# Calculated volume per atom and density for crystals of space group P6_3mc

For 15 crystals of space group P6_3mc, I calculated volume per atom and density with PET-OMat-S+D3(BJ) in UPET, and the table collects them. Mean atomic masses are taken from the formulas rather than calculated.

| crystal | volume per atom (Å³) | mean atomic mass (u) | density (g/cm³) |
|---|---|---|---|
| TiGeC2 | 12.6 | 36.1 | 4.77 |
| GaIn3N4 | 14.6 | 58.8 | 6.69 |
| GeSeS | 21.2 | 61.2 | 4.81 |
| Ga2SeS | 23.0 | 62.6 | 4.51 |
| MgCd2Se3 | 27.7 | 81.0 | 4.85 |
| MoTeS | 20.3 | 85.2 | 6.97 |
| PtS2 | 18.4 | 86.4 | 7.82 |
| MgI2 | 33.5 | 92.7 | 4.59 |
| GaTe | 29.8 | 98.7 | 5.49 |
| HgO | 18.1 | 108.3 | 9.92 |
| WTeS | 20.6 | 114.5 | 9.23 |
| HgS | 26.0 | 116.3 | 7.44 |
| HgSe | 29.5 | 139.8 | 7.86 |
| BiTeI | 37.3 | 154.5 | 6.87 |
| HgTe | 35.2 | 164.1 | 7.75 |

- BiTeI has the largest volume per atom here (37.3 Å³), and TiGeC2 the smallest (12.6 Å³).
- In general, a larger volume per atom comes with a higher mean atomic mass in this table.
- Ga2SeS goes against this: its volume per atom is larger than that of HgO (23.0 Å³ against 18.1 Å³), yet its mean atomic mass is lower, 62.6 u against 108.3 u.
- There is also a mismatch between MgCd2Se3 and WTeS. With 27.7 Å³, MgCd2Se3 has a larger volume per atom than WTeS at 20.6 Å³, and still the mean atomic mass of MgCd2Se3, 81.0 u, is lower than the 114.5 u found for WTeS.
- Each heavier member of the group gives a larger value of volume per atom: HgO 18.1 Å³, HgS 26.0 Å³, HgSe 29.5 Å³, HgTe 35.2 Å³.